## Calculated maximum zone-centre phonon frequency without LO shift, band gap and volume per atom for crystals that contain tellurium

The table below holds calculated values of maximum zone-centre phonon frequency without LO shift, band gap and volume per atom for 6 crystals that contain tellurium. All of them come from PBE runs in VASP 6.6.1.

```
crystal     structure  max. phonon at Γ, no LO shift (cm⁻¹)  band gap (eV)  volume per atom (Å³)
Ba2ZnTeO6       Fm-3m                                   650          0.523                 14.10
PdTe2            Pa-3                                   149          0.000                 24.90
BeCd2Te2Se       P3m1                                   496          0.515                 29.38
ZnCd3HgTe5        R3m                                   171          0.194                 35.00
MgCd2Te3         P3m1                                   247          0.990                 35.64
Pb2TeS          P-4m2                                   176          0.246                 42.30
```

MgCd2Te3 has the largest band gap in the table, 0.990 eV, and PdTe2 the smallest, 0.000 eV. A higher maximum zone-centre phonon frequency without LO shift tends to go with a larger band gap. Ba2ZnTeO6 breaks the pattern relative to MgCd2Te3. Its maximum zone-centre phonon frequency without LO shift is higher (650 cm⁻¹ against 247 cm⁻¹), and still its band gap is smaller (0.523 eV against 0.990 eV). Averaged over the 3 crystals that contain cadmium, the band gap is 0.566 eV. The remaining crystals average 0.256 eV. Since PBE usually gives slightly larger volumes than measured, the calculated densities tend to be slightly low.